### Table of density of states near the Fermi level and Fermi velocity for crystals of space group F-43m

This entry covers 10 crystals of space group F-43m. Their density of states near the Fermi level and Fermi velocity were calculated with PBE, using VASP 6.6.1. The geometries used here come from an earlier relaxation with PBEsol. Mean atomic masses are taken from the formulas.

<table>
<tr><th>crystal</th><th>DOS within 0.2 eV of the Fermi level (states/eV per atom)</th><th>mean Fermi velocity (×10⁵ m/s)</th><th>mean atomic mass (u)</th></tr>
<tr><td>MnCoNi2</td><td>1.54</td><td>1.4</td><td>57.8</td></tr>
<tr><td>CoNi2Mo</td><td>1.08</td><td>1.9</td><td>68.1</td></tr>
<tr><td>CoNi2W</td><td>1.13</td><td>2.0</td><td>90.0</td></tr>
<tr><td>FeCoNi2</td><td>1.09</td><td>2.3</td><td>58.0</td></tr>
<tr><td>FePd2Pt</td><td>0.78</td><td>3.0</td><td>115.9</td></tr>
<tr><td>BeCoNiGe</td><td>0.58</td><td>4.0</td><td>49.8</td></tr>
<tr><td>LuAlNiRe</td><td>0.79</td><td>4.0</td><td>111.7</td></tr>
<tr><td>LaCdCuAu</td><td>0.88</td><td>4.5</td><td>128.0</td></tr>
<tr><td>Li2GaRh</td><td>0.33</td><td>7.8</td><td>46.6</td></tr>
<tr><td>AlNiCu2</td><td>0.39</td><td>8.2</td><td>53.2</td></tr>
</table>

The Fermi velocity is highest for AlNiCu2, with 8.2 ×10⁵ m/s. It is lowest for MnCoNi2, with 1.4 ×10⁵ m/s. Crystals with a higher density of states near the Fermi level mostly have a lower Fermi velocity. The tendency has exceptions. LaCdCuAu and FePd2Pt do not fit the tendency. The density of states near the Fermi level is 0.88 states/eV per atom for LaCdCuAu and 0.78 states/eV per atom for FePd2Pt. The Fermi velocity is 4.5 ×10⁵ m/s for LaCdCuAu and 3.0 ×10⁵ m/s for FePd2Pt, so the Fermi velocity of LaCdCuAu is higher. Split the table into the 5 crystals that contain cobalt and the rest. The mean Fermi velocity is 2.3 ×10⁵ m/s for the first group and 5.5 ×10⁵ m/s for the second.